For 11 crystals of space group I4/mmm, the density of states near the Fermi level and Fermi velocity were calculated with PBE using FLEUR. The results are given in the table below. The geometries used here were taken from earlier relaxations with PBEsol. The mean atomic mass column was determined from the composition alone and did not depend on the calculations.

| crystal | DOS within 0.2 eV of the Fermi level (states/eV per atom) | mean atomic mass (u) | mean Fermi velocity (×10⁵ m/s) |
|---|---|---|---|
| ZrTa2 | 1.27 | 151.0 | 3.71 |
| CaLi2 | 0.79 | 18.0 | 5.13 |
| Ti2Ag | 0.76 | 67.9 | 3.14 |
| Ta2PtRu | 0.66 | 164.5 | 5.73 |
| TiAl2 | 0.52 | 33.9 | 4.60 |
| W2Mo | 0.52 | 154.5 | 7.30 |
| In | 0.44 | 114.8 | 15.19 |
| CaGe2 | 0.41 | 61.8 | 9.04 |
| VSi2 | 0.40 | 35.7 | 5.01 |
| CaSi2 | 0.35 | 32.1 | 9.80 |
| LiAg3 | 0.29 | 82.6 | 10.84 |

On the whole, the Fermi velocity and the density of states near the Fermi level moved in opposite directions: crystals whose Fermi velocity was higher mostly had a lower density of states near the Fermi level. The trend was broken by W2Mo and VSi2: although the Fermi velocity was higher for W2Mo (7.30 ×10⁵ m/s) than for VSi2 (5.01 ×10⁵ m/s), the density of states near the Fermi level of W2Mo was higher, at 0.52 states/eV per atom against 0.40 states/eV per atom. The density of states near the Fermi level ranged from 0.29 states/eV per atom for LiAg3 to 1.27 states/eV per atom for ZrTa2.